# Calculated values of band gap and ionisation energy across films with (11-20) faces

For 8 films with (11-20) faces, the table reports the band gap and ionisation energy. All entries come from PBE+D3 calculations that we run in GPAW. Before computing these values, we optimize the structures with PBE.

| crystal | crystal structure | film | band gap (eV) | ionisation energy (eV) |
|---|---|---|---|---|
| In3SbAsP(11-20) | P3m1 | 8.9 Å | 0.896 | 4.74 |
| Sr2IBrCl2(11-20) | R3m | 9.6 Å | 3.752 | 6.59 |
| LiCuCl2(11-20) | P3m1 | 5.8 Å | 2.451 | 5.32 |
| AlGaSbP(11-20) | R3m | 4.1 Å | 1.683 | 5.36 |
| Ga2InSbAs2(11-20) | P3m1 | 10.7 Å | 0.681 | 4.79 |
| AlH3(11-20) | R-3c | 4.5 Å | 3.022 | 6.40 |
| Hg2PBr(11-20) | R3m | 8.7 Å | 1.320 | 5.41 |
| ZnCdTe2(11-20) | P3m1 | 6.7 Å | 1.927 | 5.44 |

Sr2IBrCl2(11-20) has the highest ionisation energy in the table (6.59 eV), and In3SbAsP(11-20) has the lowest ionisation energy (4.74 eV). A larger band gap mostly goes with a higher ionisation energy in this set. The trend does not hold for LiCuCl2(11-20) and Hg2PBr(11-20). Although the band gap of LiCuCl2(11-20) is larger (2.451 eV against 1.320 eV), its ionisation energy is lower (5.32 eV against 5.41 eV). We split the table into the 3 crystals that contain antimony and the others. Their mean ionisation energy is 4.96 eV and 5.83 eV, respectively.